# Outward shift of the neighbours, maximum shift of a host atom and defect formation energy in point defects in crystals that contain germanium

For 10 point defects in crystals that contain germanium, outward shift of the neighbours, maximum shift of a host atom and defect formation energy were calculated with PET-OMat-S, using UPET. The table gives the results.

| crystal | crystal structure | defect | mean outward shift of neighbours (Å) | max. shift of a host atom (Å) | defect formation energy (eV) |
|---|---|---|---|---|---|
| Si3Ge7 | R3m | Ge-on-Si antisite (site 3 of 3), cell of 40 atoms | 0.04 | 0.044 | 0.030 |
| Si15Ge | Amm2 | Si vacancy (site 6 of 8), cell of 31 atoms | -0.10 | 0.114 | 3.574 |
| Fe6Ge2B | P-62m | Fe-on-Ge antisite, cell of 27 atoms | 0.01 | 0.176 | 0.840 |
| GeBi2Te4 | – | Bi-on-Te antisite (next to 3 Ge), sheet, cell of 28 atoms | 0.03 | 0.192 | 0.912 |
| Ge7Te6Se | R3 | Ge vacancy (site 3 of 3), cell of 27 atoms | 0.03 | 0.263 | 0.355 |
| Ca6GeSnO2 | Fm-3m | Ca vacancy, cell of 29 atoms | 0.14 | 0.270 | 1.801 |
| Si5GeC4 | Imm2 | C vacancy (site 2 of 2), cell of 29 atoms | -0.08 | 0.338 | 3.317 |
| Si5Ge7 | P3m1 | Ge vacancy (site 2 of 7), cell of 47 atoms | -0.16 | 0.344 | 3.174 |
| Si7Ge5 | Cm | Ge vacancy (site 4 of 5), cell of 23 atoms | -0.13 | 0.362 | 2.617 |
| Ge | R-3 | Ge vacancy (site 1 of 2), cell of 31 atoms | 0.02 | 0.645 | 1.407 |

3.574 eV for the Si vacancy in Si15Ge is the highest defect formation energy listed. The lowest is 0.030 eV, for the Ge-on-Si antisite in Si3Ge7. Crystals with a higher defect formation energy mostly have a smaller outward shift of the neighbours. The Ca vacancy in Ca6GeSnO2 and the Fe-on-Ge antisite in Fe6Ge2B go against this. The Ca vacancy in Ca6GeSnO2 has the higher defect formation energy (1.801 eV against 0.840 eV), yet its outward shift of the neighbours is larger: 0.14 Å against 0.01 Å. Split the table into the 5 crystals that contain silicon and the rest. The mean defect formation energy is 2.542 eV in the first group and 1.063 eV in the second. Energies are for neutral defects, with atoms taken from or given to the pure elements.